Calculated effective electron mass, density and mean nearest-neighbour distance of 13 crystals that contain bismuth (r2SCAN+rVV10, the unnamed code).

```
crystal      structure  electron mass (mₑ)  density (g/cm³)  mean nearest-neighbour distance (Å)
AlGaBi2O6           R3               0.452              8.8                                1.979
LaGaBi2O6           R3               2.000              8.2                                2.103
Sc2TaBiO8          I-4               1.265              7.5                                1.993
GeBi2Te4          R-3m               0.157              7.3                                3.027
GeBi3SbTe7        P3m1               0.157              7.2                                3.041
BiSbTe3            R3m               0.118              7.0                                3.061
SnBiSbTe4         R-3m               0.156              6.8                                3.075
KZr2BiO6         I-42m               0.479              6.4                                2.192
GeBiSb3Se7        P3m1               0.150              6.2                                2.822
Li2BiAsO6           R3               0.507              6.1                                1.910
Al2Bi2Te3S3         Pm               0.255              5.9                                2.622
GeBi3SbS7         P3m1               0.252              5.9                                2.727
LiBiBr2Cl2        Cmmm               0.579              4.4                                2.689
```

At 8.8 g/cm³, the density of AlGaBi2O6 is the highest density in the table. At 4.4 g/cm³, that of LiBiBr2Cl2 is the lowest density. No clear link between density and mean nearest-neighbour distance appears in these data. The 5 crystals that contain oxygen have a mean density of 7.4 g/cm³, the others one of 6.3 g/cm³. For GeBiSb3Se7 the density is 6.2 g/cm³ and the mean nearest-neighbour distance 2.822 Å, for Li2BiAsO6 they are 6.1 g/cm³ and 1.910 Å. Similar density, clearly different mean nearest-neighbour distance.